This table lists the distance to the site's neighbours, change in volume per atom and maximum gap near the Fermi level of 7 point defects in crystals that contain molybdenum, as calculated with GFN1-xTB in tblite.

```
crystal    crystal structure                                                              defect  mean distance to neighbours (Å)  change in volume (%)  max. gap near the Fermi level (eV)
WMo2S6                    Cm                                           V-doped, cell of 27 atoms                             2.38                  -2.2                                0.67
W3MoS8                  Pmm2                                          Nb-doped, cell of 24 atoms                             2.43                  -0.6                                1.25
WMoSeS3                 P3m1                                          Nb-doped, cell of 24 atoms                             2.43                  -0.7                                1.05
W3MoSe4S4                 Cm                                          As-doped, cell of 24 atoms                             2.54                  -3.1                                0.54
Mo4SeS7                   Pm                                                            14.3% As                             2.63                  -4.4                                0.55
MoSeS                  P-6m2  As-doped, +2% biaxial strain in the (0001) plane, cell of 24 atoms                             2.65                  -1.1                                0.67
W3MoSe8                 Pmm2                                          Te-doped, cell of 24 atoms                             2.71                   0.1                                1.02
```

Of all entries, Te-doped W3MoSe8 has the largest change in volume per atom, at 0.1 %, and Mo4SeS7 with 14.3% As the smallest, at -4.4 %. The table shows a tendency for a larger maximum gap near the Fermi level to go along with a larger change in volume per atom. One exception is Nb-doped W3MoS8: its maximum gap near the Fermi level is larger than that of Te-doped W3MoSe8 (1.25 eV against 1.02 eV), yet its change in volume per atom is smaller (-0.6 % against 0.1 %).